Below are 10 crystals of space group Pm-3m that contain oxygen with their density and lattice parameter a. The values were calculated with LDA, using GPAW. The mean atomic masses are taken from the formulas and were not calculated.

| crystal | mean atomic mass (u) | density (g/cm³) | a (Å) |
|---|---|---|---|
| Ba3PbO | 127.0 | 6.8 | 5.37 |
| Y4O | 74.3 | 5.5 | 4.81 |
| SrCd3O4 | 61.1 | 7.6 | 4.74 |
| NbO | 54.5 | 7.6 | 4.15 |
| Ti4O | 41.5 | 5.1 | 4.07 |
| CaZn3O4 | 37.5 | 6.1 | 4.35 |
| MgZn3O4 | 35.6 | 6.4 | 4.20 |
| Ca3ZnO4 | 31.2 | 4.2 | 4.61 |
| Mg3CdO4 | 31.2 | 5.1 | 4.34 |
| Mg3SiO | 23.4 | 2.7 | 4.14 |

Averaged over the 3 crystals that contain magnesium, the density is 4.7 g/cm³, against 6.1 g/cm³ for the rest. Crystals with a higher density mostly have a higher mean atomic mass as well, though not without exceptions.

An exception is NbO: its density is higher than that of Y4O (7.6 g/cm³ against 5.5 g/cm³), yet its mean atomic mass is lower (54.5 u against 74.3 u). Although its atoms are heavier, Y4O is less dense than NbO, because its volume per atom is larger: 22.3 Å³ against 11.9 Å³. Density is mean atomic mass over volume per atom, so the extra room outweighs the extra mass.